Numerical results for crystals of space group P-6m2 that contain sulfur: elastic constant C12 and transverse speed of sound

This table contains 7 crystals of space group P-6m2 that contain sulfur. For each, the elastic constant C12 and transverse speed of sound were calculated with SevenNet-l3i5 in SevenNet 0.13.0.

| crystal | C12 (GPa) | transverse speed of sound (km/s) |
|---|---|---|
| Y4Sb2S3 | 57 | 1.882 |
| Y4SbAsS3 | 62 | 2.027 |
| Y4As2S3 | 67 | 2.317 |
| La2HSeSF | 76 | 2.558 |
| AlGaIn2S6 | 77 | 2.502 |
| La2HS2F | 87 | 2.634 |
| Ti2S2O | 110 | 3.356 |

Of all entries, Ti2S2O has the highest elastic constant C12 (110 GPa) and Y4Sb2S3 the lowest elastic constant C12 (57 GPa). Across the table, the transverse speed of sound mostly increases with the elastic constant C12. AlGaIn2S6 and La2HSeSF depart from this tendency. The elastic constant C12 of AlGaIn2S6 is higher (77 GPa against 76 GPa), but its transverse speed of sound is lower (2.502 km/s against 2.558 km/s). For the 3 crystals that contain yttrium, the mean elastic constant C12 is 62 GPa. The remaining entries average 88 GPa.